Computed values of refractive index at 193 nm, onset of strong absorption and median optical transition energy for crystals of three elements

VASP calculations at the r2SCAN level were carried out for 11 crystals of three elements, and the resulting refractive index at 193 nm, onset of strong absorption and median optical transition energy are tabulated below.

```
crystal           structure  refractive index at 193 nm  onset of absorption above 10 per μm (eV)  median optical transition energy (eV)
TiSnBr6               Fm-3m                         1.3                                      2.08                                   2.86
CdSiAs2               I-42d                         1.4                                      2.12                                   3.80
ZnSnP2                I-42d                         1.4                                      2.18                                   4.32
ScAgO2                 R-3m                         1.6                                      3.29                                   5.98
Ti3Bi4O12            I4/mmm                         2.6                                      3.53                                   6.02
LaInO3     cubic perovskite                         1.9                                      3.74                                   6.99
CaHF                 P4_222                         2.1                                      4.26                                   9.29
Al6AsN5                P31m                         2.5                                      4.51                                   7.64
Mg4SeO3               Pm-3m                         2.8                                      5.19                                   8.99
YAlO3      cubic perovskite                         2.7                                      5.24                                   9.13
CaHF           half-Heusler                         1.7                                      5.54                                   9.30
```

Where the onset of strong absorption is higher, the refractive index at 193 nm is, as a rule, higher too. An exception is formed by CaHF (half-Heusler) and Ti3Bi4O12: the onset of strong absorption of CaHF (half-Heusler) (5.54 eV) is higher than that of Ti3Bi4O12 (3.53 eV), yet its refractive index at 193 nm (1.7) is lower than that of Ti3Bi4O12 (2.6). Of all entries, the refractive index at 193 nm is highest for Mg4SeO3 (2.8) and lowest for TiSnBr6 (1.3).